### Work function and density of states near the Fermi level of films with (001) faces

This table covers 8 films with (001) faces. Its columns give the work function and density of states near the Fermi level, computed with PBEsol using GPAW 26.7.0.

| crystal | crystal structure | film | work function (eV) | DOS within 0.2 eV of the Fermi level (states/eV per atom) |
|---|---|---|---|---|
| Al4Ni3(001) | C2/m | 9.1 Å | 4.5 | 0.54 |
| TiSiGe(001) | P2/c | 4.3 Å | 4.0 | 0.81 |
| Zr2Ti3Si10(001) | – | 11 Å, Zr at the surface | 3.4 | 0.47 |
| MgAl2Cu(001) | Cmcm | 14.2 Å | 4.3 | 0.36 |
| In2Sn(001) | – | 7 Å, In at the surface | 4.1 | 0.48 |
| Al9Rh2(001) | P2_1/c | 4.3 Å | 4.5 | 0.52 |
| Au(001) | fcc | 6.2 Å | 5.3 | 0.35 |
| Y2Al3As2(001) | – | 14 Å, As at the surface | 3.7 | 0.34 |

Does the work function follow the density of states near the Fermi level? In this table, not in any clear way.